For 6 single layers that contain bromine, the table gives the electron affinity and ionisation energy as PBEsol calculations in PySCF yield them. Before these calculations, the crystal structures had been relaxed with PBE.

```
crystal    electron affinity (eV)  ionisation energy (eV)
CdHgBr4                       4.9                     7.1
PbBr2                         4.4                     7.2
Pb3Br4Cl2                     4.5                     7.3
ZnCdBr4                       4.0                     7.3
PbBrCl                        4.5                     7.3
Pb3BrCl5                      4.5                     7.4
```

We find no clear connection between the ionisation energy and the electron affinity among these crystals.